MACE-MPA-0+D3(BJ) calculations in MACE gave the density and Debye temperature listed here for 8 crystals that contain barium.

| crystal | density (g/cm³) | elastic Debye temperature (K) |
|---|---|---|
| BaSrHfTiO6 (F-43m) | 6.81 | 542.78 |
| BaCaSn2O6 (P4/mmm) | 6.15 | 509.91 |
| Ba3HfSn2O9 (P-3m1) | 7.45 | 472.73 |
| Ba2YBiO6 (P4/mmm) | 6.84 | 404.23 |
| Ba3SrO8 (Immm) | 5.26 | 323.62 |
| Ba4TeSe3 (Pm-3m) | 5.04 | 213.22 |
| Ba2CuAgO3 (Cm) | 5.28 | 206.69 |
| BaCSIN (P2_1/m) | 3.95 | 181.50 |

Of the crystals listed, Ba3HfSn2O9 had the highest density, 7.45 g/cm³, and BaCSIN the lowest density, 3.95 g/cm³. Where the density was higher, the Debye temperature was mostly higher too.

Against this tendency, Ba3HfSn2O9 had a higher density than BaSrHfTiO6 (7.45 g/cm³ and 6.81 g/cm³) but a lower Debye temperature (472.73 K and 542.78 K). Likewise, Ba2YBiO6 had a higher density than BaCaSn2O6 (6.84 g/cm³ against 6.15 g/cm³), while the Debye temperature of Ba2YBiO6 (404.23 K) was lower than that of BaCaSn2O6 (509.91 K).